### The mean nearest-neighbour distance, effective hole mass and density of crystals that contain germanium

We calculate the mean nearest-neighbour distance, effective hole mass and density of 18 crystals that contain germanium with LDA, using SIESTA 5.4.2, and collect the values in the table below. Some of these crystals exist only on paper, and calculations of this kind do not show which of them can be made.

```
crystal	structure	mean nearest-neighbour distance (Å)	hole mass (mₑ)	density (g/cm³)
GePbC2	P-4m2	2.075	0.17	8.55
Ti2PdPtSiGe	P-4m2	2.514	0.78	8.34
Hf2ZnGeO6	R3	2.043	1.91	8.34
GePbC2	P-6m2	2.027	0.79	7.27
TiNiGe	half-Heusler	2.405	0.91	6.95
HfSiGe2O8	Cmm2	1.844	1.52	6.88
ZnGeSn2O6	R3	2.065	1.77	6.58
Zn2GeSnO6	C2/m	1.908	3.51	6.22
Sr2SiGeO6	Fm-3m	1.978	0.87	6.05
Y2Ge2Te5	P-3m1	2.950	0.42	6.04
YInGe2O7	C2	1.835	1.24	5.31
Y2Ge2O5	P-3m1	2.267	1.50	5.28
Zn4SiGeO8	I-4	1.773	3.59	5.21
Mg2GeSnN4	Pc	1.942	0.49	4.81
GeSnS4	P2/m	2.469	0.55	4.38
Mg2SiGeN4	Pc	1.837	1.61	3.85
Si7Ge	P-4m2	2.355	0.20	2.76
Si2GeSnO8	P-4m2	1.643	2.30	2.53
```

The effective hole mass and the mean nearest-neighbour distance largely run against each other: a larger effective hole mass usually comes with a smaller mean nearest-neighbour distance. The tendency does not hold for Y2Ge2O5 and Mg2GeSnN4. With 1.50 mₑ against 0.49 mₑ, Y2Ge2O5 has the larger effective hole mass, yet its mean nearest-neighbour distance is larger: 2.267 Å against 1.942 Å. Ti2PdPtSiGe and GePbC2 (P-4m2) form a further exception: Ti2PdPtSiGe has the larger effective hole mass (0.78 mₑ against 0.17 mₑ), yet its mean nearest-neighbour distance of 2.514 Å is larger than the 2.075 Å of GePbC2 (P-4m2).